Calculated transverse speed of sound, refractive index, longitudinal speed of sound and density across crystals of space group Pm-3m that contain bromine

The table below lists transverse speed of sound, refractive index, longitudinal speed of sound and density for 11 crystals of space group Pm-3m that contain bromine, all calculated with PBEsol in Quantum ESPRESSO 7.5.

```
crystal,transverse speed of sound (km/s),long-wavelength refractive index,longitudinal speed of sound (km/s),density (g/cm³)
K4H3Br,2.325,1.66,3.979,1.8
K4BrF3,2.276,1.47,4.039,2.5
NaLi3Br4,2.173,1.83,3.728,3.5
Li4IBr3,2.134,1.94,3.615,3.8
Li3AgBr4,1.873,2.07,3.568,4.4
K3LiBr4,1.784,1.66,3.220,2.9
Rb4Br3F,1.514,1.56,2.744,3.4
Rb4Br3Cl,1.484,1.59,2.706,3.3
KAg3Br4,1.385,2.33,3.060,5.6
Cs3LiBr4,1.318,1.65,2.491,3.5
Rb4I3Br,1.253,1.67,2.311,3.6
```

The refractive index and the density move in the same direction for most of these crystals, with a higher refractive index generally meaning a higher density. The tendency does not hold for K4H3Br compared with Rb4Br3F. Although the refractive index of K4H3Br is higher, at 1.66 against 1.56, its density of 1.8 g/cm³ is lower than the 3.4 g/cm³ of Rb4Br3F. The density runs from 1.8 g/cm³ for K4H3Br up to 5.6 g/cm³ for KAg3Br4. Although K4H3Br and Cs3LiBr4 share nearly the same refractive index, 1.66 and 1.65, their densities of 1.8 g/cm³ and 3.5 g/cm³ are clearly different.